For 12 crystals that contain nitrogen, I computed the elastic constant C44, Young's modulus and longitudinal speed of sound with VASP at the r2SCAN level, and the results are collected in the following table.

| crystal | C44 (GPa) | Young's modulus (GPa) | longitudinal speed of sound (km/s) |
|---|---|---|---|
| ThNCl (P4/nmm) | 30 | 115.1 | 4.330 |
| Sr3BiN (Pm-3m) | 40 | 94.2 | 4.240 |
| VN (wurtzite) | 48 | 184.3 | 8.114 |
| InN (wurtzite) | 51 | 150.1 | 5.604 |
| GaInN2 (P3m1) | 60 | 190.9 | 6.283 |
| Ga3As2N (I-4m2) | 62 | 133.1 | 5.403 |
| InN (zinc blende) | 84 | 145.1 | 5.561 |
| YIn3N4 (Pm-3m) | 125 | 269.7 | 6.454 |
| Al2GaInN4 (P-4m2) | 137 | 253.6 | 7.875 |
| TaMoN2 (P-6m2) | 155 | 497.2 | 7.166 |
| AlIn3N4 (Pm-3m) | 156 | 300.9 | 6.924 |
| TaN (NiAs type) | 280 | 518.0 | 6.450 |

Of the crystals in the table, TaN has the highest elastic constant C44 (280 GPa) and ThNCl the lowest (30 GPa). The table shows a general trend of higher Young's moduli in crystals with higher elastic constants C44. Compared with VN, Ga3As2N has a higher elastic constant C44, 62 GPa against 48 GPa. Its Young's modulus, however, is lower: 133.1 GPa for Ga3As2N and 184.3 GPa for VN. TaMoN2 and AlIn3N4 have nearly the same elastic constant C44 (155 GPa and 156 GPa), yet their Young's moduli differ clearly: 497.2 GPa against 300.9 GPa.